**Formation energy and lattice parameter a of crystals of space group Pmmm that contain gallium: calculated values**

Using UPET 0.3.1 with PET-OMat-S, I calculated the formation energy and lattice parameter a of 7 crystals of space group Pmmm that contain gallium, and these are the values.

| crystal | formation energy (eV/atom) | a (Å) |
|---|---|---|
| Al3GaAu2 | -0.1169 | 3.51 |
| GaInNi4Sn2 | -0.1134 | 3.08 |
| ScZrGa2 | -0.5433 | 3.08 |
| Al2GaInNi4 | -0.4144 | 2.92 |
| Al3GaCu2 | -0.0183 | 2.86 |
| Ti2AlGa | -0.4449 | 2.83 |
| Mn2AlGa | -0.2283 | 2.74 |

The largest lattice parameter a I found is that of Al3GaAu2 (3.51 Å). The smallest lattice parameter a is that of Mn2AlGa (2.74 Å). In this table I see no clear relation between the lattice parameter a and the formation energy.